## Table: minimum direct gap, ionisation energy and electron affinity for films with (100) faces

We look at 13 films with (100) faces in this table. The columns hold the minimum direct gap, ionisation energy and electron affinity. Every value was calculated with GPAW using HSE06@PBE. The structures used here were not relaxed with the same method. They had been relaxed with PBEsol first.

\begin{tabular}{lrrrrr}
\hline
crystal & crystal structure & film & minimum direct gap (eV) & ionisation energy (eV) & electron affinity (eV) \\
\hline
TeSe(100) & C2 & 22.3 Å & 0.856 & 5.299 & 4.65 \\
Sr2CN2Cl2(100) & C2/m & 14.3 Å & 4.482 & 5.418 & 0.98 \\
Al2InAs2P(100) & I-4m2 & 10.1 Å & 1.802 & 5.519 & 4.25 \\
Ga2AsP(100) & Pmn2\_1 & 5.9 Å & 0.857 & 5.564 & 4.71 \\
Ga3AsP2(100) & Cmc2\_1 & 11.6 Å & 2.291 & 5.663 & 3.64 \\
Zn6Te5Se(100) & C2 & 12.7 Å & 2.449 & 5.704 & 3.25 \\
TeSe5(100) & C2 & 15.8 Å & 1.063 & 5.844 & 4.96 \\
AlIn2P3(100) & I-4m2 & 4.1 Å & 2.691 & 5.913 & 3.46 \\
Na2CdSnTe4(100) & I-42m & 4.1 Å & 2.220 & 5.953 & 3.89 \\
Al4GaAs5(100) & Imm2 & 4.0 Å & 2.535 & 5.976 & 3.44 \\
GaInN2(100) & Pmn2\_1 & 5.0 Å & 1.636 & 6.143 & 4.51 \\
YAlO3(100) & Pnma & 10.7 Å & 5.235 & 7.570 & 2.33 \\
AlGaO3(100) & C2/m & 17.7 Å & 5.159 & 8.424 & 3.39 \\
\hline
\end{tabular}

In this set, TeSe5(100) has the largest electron affinity: 4.96 eV. Sr2CN2Cl2(100) lies at the other end, with 0.98 eV. A rough rule holds in this set. A larger minimum direct gap tends to come with a smaller electron affinity. Treat it as a tendency only. The trend does not hold for every pair. Compare TeSe5(100) with TeSe(100). The minimum direct gap of TeSe5(100) is 1.063 eV, that of TeSe(100) is 0.856 eV. But the electron affinity of TeSe5(100) is larger, at 4.96 eV against 4.65 eV.